Crystals that contain sulfur compared by minimum direct gaps

For 6 crystals that contain sulfur, we calculated the minimum direct gaps with G0W0@HSE06, using VASP. The results are collected in the table that follows. The atomic positions and cell shapes come from an earlier relaxation with HSE06+D3, a different method from the one used for the values themselves. The mean atomic mass was not computed in the calculations but derived from the formula.

| crystal | structure | mean atomic mass (u) | minimum direct gap (eV) |
|---|---|---|---|
| CSO | R3m | 20.02 | 9.34 |
| SF6 | Im-3m | 20.86 | 13.38 |
| CS2 | Pbcn | 25.38 | 6.27 |
| H4CSN2 | Pmc2_1 | 9.51 | 6.34 |
| H5C9SClO | P-1 | 11.57 | 3.36 |
| GaS | P6_3/mmc | 50.89 | 3.43 |

Among these crystals, no consistent link between the minimum direct gap and the mean atomic mass stands out. The minimum direct gap ranges from 3.36 eV for H5C9SClO up to 13.38 eV for SF6.